### Lattice parameter a, lattice parameter b, band gap and minimum optical phonon frequency of crystals of space group Immm that contain sulfur

This table covers 6 crystals of space group Immm that contain sulfur. Listed are lattice parameter a, lattice parameter b, band gap and minimum optical phonon frequency, calculated at the r2SCAN level with VASP 6.6.1.

| crystal | a (Å) | b (Å) | band gap (eV) | min. optical phonon at Γ (cm⁻¹) |
|---|---|---|---|---|
| CaS2 | 5.07 | 5.10 | 0.495 | 144.14 |
| SrS2 | 5.24 | 5.34 | 0.938 | 116.71 |
| BaS2 | 5.37 | 5.64 | 1.305 | 97.09 |
| Ba5Se4S | 4.66 | 6.60 | 2.400 | 51.62 |
| Mg5Se4S | 3.82 | 5.41 | 2.469 | 97.01 |
| Ca5Se4S | 4.17 | 5.90 | 2.539 | 82.83 |

CaS2 has the highest minimum optical phonon frequency, 144.14 cm⁻¹, and Ba5Se4S the lowest, 51.62 cm⁻¹. In most pairs of crystals, the one with the larger lattice parameter b has the lower minimum optical phonon frequency. Compare BaS2 and Mg5Se4S: BaS2 has the larger lattice parameter b (5.64 Å, 5.41 Å), yet its minimum optical phonon frequency of 97.09 cm⁻¹ is higher than that of Mg5Se4S, 97.01 cm⁻¹. The 3 crystals that contain selenium have a mean minimum optical phonon frequency of 77.15 cm⁻¹. The others average 119.31 cm⁻¹. In the series CaS2 144.14 cm⁻¹, SrS2 116.71 cm⁻¹, BaS2 97.09 cm⁻¹, only one element changes, and minimum optical phonon frequency decreases at every step.